For 6 crystals of space group Fm-3m that contain vanadium, the lattice parameter a, Poisson's ratio and bulk modulus were calculated with PBEsol using Quantum ESPRESSO. The results are collected in the following table.

```
crystal   a (Å)  Poisson's ratio  bulk modulus (GPa)
NbV3       6.09            0.428               188.8
VCr3       5.69            0.319               261.6
VMo3       6.17            0.314               264.0
VW3        6.21            0.310               297.9
Sr2VAlO6   7.57            0.236               186.3
NbVIr6     7.68            0.229               348.7
```

There is a general tendency for the lattice parameter a to be smaller in crystals with a higher Poisson's ratio. The tendency does not hold for NbV3 and VCr3: with 0.428 the Poisson's ratio of NbV3 is higher than the 0.319 of VCr3, while the lattice parameter a of NbV3, 6.09 Å, is larger than that of VCr3, 5.69 Å. Of the crystals in the table, NbVIr6 has the largest lattice parameter a at 7.68 Å, and VCr3 the smallest at 5.69 Å. The lattice parameter a increases monotonically in the series VCr3 5.69 Å, VMo3 6.17 Å, VW3 6.21 Å, where only one element varies, down a group of the periodic table.